**Calculated density and mean nearest-neighbour distance for crystals of space group Fm-3m**

Listed here are 14 crystals of space group Fm-3m with their density and mean nearest-neighbour distance. These are calculated values, obtained with PET-OMat-S+D3(BJ) in UPET, not measurements. Unlike the other columns, the mean atomic mass was not calculated but simply taken from the formula.

| crystal | density (g/cm³) | mean atomic mass (u) | mean nearest-neighbour distance (Å) |
|---|---|---|---|
| K3ScCl6 | 2.01 | 37 | 2.780 |
| K3PCl6 | 2.03 | 36 | 2.717 |
| K3InCl6 | 2.33 | 44 | 2.816 |
| K2LaAgCl6 | 2.82 | 54 | 2.909 |
| Cs2NaScCl6 | 3.15 | 55 | 2.762 |
| Rb2ScTlCl6 | 3.19 | 63 | 2.813 |
| Cs2NaAlCl6 | 3.24 | 53 | 2.649 |
| Cs2LiSbCl6 | 3.52 | 61 | 2.812 |
| Sr2ZrTiO6 | 5.20 | 41 | 2.148 |
| Ba2ScNbO6 | 5.95 | 51 | 2.213 |
| Ba2ZrTiO6 | 6.12 | 51 | 2.189 |
| Sr2NiWO6 | 6.79 | 51 | 2.121 |
| LuYAl2O6 | 6.95 | 41 | 1.987 |
| BaTi2PbO6 | 7.09 | 54 | 2.152 |

The mean nearest-neighbour distance and the density tend to run in opposite directions here. Where the mean nearest-neighbour distance is larger, the density is mostly lower. Rb2ScTlCl6 and K3PCl6 show an exception. The mean nearest-neighbour distance is larger for Rb2ScTlCl6 (2.813 Å, against 2.717 Å for K3PCl6), yet the density of Rb2ScTlCl6 is higher: 3.19 g/cm³ against 2.03 g/cm³. Of the crystals listed, K2LaAgCl6 has the largest mean nearest-neighbour distance, at 2.909 Å, and LuYAl2O6 has the smallest mean nearest-neighbour distance, at 1.987 Å.